## Calculated minimum optical phonon frequency, density, maximum zone-centre phonon frequency without LO shift and volume per atom of crystals that contain tin

Listed below are 8 crystals that contain tin together with their minimum optical phonon frequency, density, maximum zone-centre phonon frequency without LO shift and volume per atom. All values were calculated with PBE using SIESTA 5.4.2.

```
crystal	min. optical phonon at Γ (cm⁻¹)	density (g/cm³)	max. phonon at Γ, no LO shift (cm⁻¹)	volume per atom (Å³)
SiSn3O8 (Immm)	100.77	6.1	770.54	11.63
MgSnO3 (R32)	185.78	5.3	601.13	11.97
BaSnN3 (cubic perovskite)	112.94	6.1	600.22	16.34
Ti6ZnSn (P-6m2)	113.95	5.7	276.20	17.26
SnPbBi2O6 (R-3)	64.79	8.0	549.17	17.36
FeNi2Sn3 (Cmmm)	89.20	8.3	261.41	17.68
IrSn2 (fluorite)	139.28	10.6	147.59	22.45
La2MgAu2Sn (P3m1)	39.06	8.4	233.95	26.72
```

Of all crystals in the table, MgSnO3 has the lowest density (5.3 g/cm³) and IrSn2 the highest (10.6 g/cm³). A tendency can be seen for the density to be higher in crystals whose volume per atom is larger. This does not hold for every pair. Ti6ZnSn has a larger volume per atom than SiSn3O8 (17.26 Å³ against 11.63 Å³), but a lower density (5.7 g/cm³ against 6.1 g/cm³). Densities follow from two quantities: the mean atomic mass in u and the volume per atom in Å³. The first is divided by the second, and the quotient times 1.6605 is the density in g/cm³.